Crystals that contain fluorine: band gaps on the k-point mesh

Calculations with r2SCAN in VASP gave the band gaps on the k-point mesh of 7 crystals that contain fluorine, which are listed in the table. The crystal structures had been relaxed with PBE+U before these calculations. Gaps under 0.1 eV are given as zero. Unlike the other columns, the mean atomic mass came directly from the formula of each crystal.

```
crystal      structure  mean atomic mass (u)  gap on the k-point mesh (eV)
Rb4MnPd3F12       Cmmm                 47.20                          0.00
Rb2ZrMn3F12       R-3m                 36.39                          2.40
ZrTlCoF7          Cmcm                 48.75                          1.64
RbMnGaF6          Imma                 36.01                          2.60
LiNi2AgF6         Cmcm                 34.62                          2.65
Ca2NiF6           Cmce                 28.09                          2.28
Rb3CoNi2F9    P6_3/mmc                 40.25                          1.94
```

In most pairs of crystals, the one with the larger band gap on the k-point mesh had the lower mean atomic mass. Not every pair followed it. RbMnGaF6 had a larger band gap on the k-point mesh than Ca2NiF6 (2.60 eV against 2.28 eV), but a mean atomic mass of 36.01 u, which was higher than the 28.09 u of Ca2NiF6. At the two ends of the range of band gap on the k-point mesh stood LiNi2AgF6 with 2.65 eV and Rb4MnPd3F12 with 0.00 eV.